## Mean nearest-neighbour distance, density, shear modulus and transverse speed of sound results for crystals that contain fluorine

The following mean nearest-neighbour distance, density, shear modulus and transverse speed of sound values were obtained from VASP 6.6.1 calculations with r2SCAN. The set comprised 8 crystals that contain fluorine.

\begin{tabular}{lrrrr}
\hline
crystal & mean nearest-neighbour distance (Å) & density (g/cm³) & shear modulus (GPa) & transverse speed of sound (km/s) \\
\hline
MgAgF3 (cubic perovskite) & 2.112 & 5.289 & 45.6 & 2.9 \\
FeF2 (rutile) & 1.976 & 4.333 & 34.7 & 2.8 \\
MnF2 (rutile) & 2.092 & 3.953 & 29.2 & 2.7 \\
CaPb3F8 (Pm-3m) & 2.448 & 6.907 & 28.5 & 2.0 \\
CaTlF3 (cubic perovskite) & 2.410 & 5.674 & 26.9 & 2.2 \\
KCoF3 (cubic perovskite) & 2.184 & 3.920 & 21.7 & 2.4 \\
K3TeF (Pm-3m) & 2.846 & 3.018 & 15.8 & 2.3 \\
Cs2PdF6 (Fm-3m) & 2.207 & 4.452 & 7.8 & 1.3 \\
\hline
\end{tabular}

In most cases, the crystals with the higher transverse speed of sound also showed the higher shear modulus. Against the tendency, KCoF3 shows a higher transverse speed of sound than CaPb3F8 (2.4 km/s vs. 2.0 km/s), while its shear modulus is lower (21.7 GPa vs. 28.5 GPa). The upper end of the transverse speed of sound range was 2.9 km/s, for MgAgF3. The lower end was 1.3 km/s, for Cs2PdF6.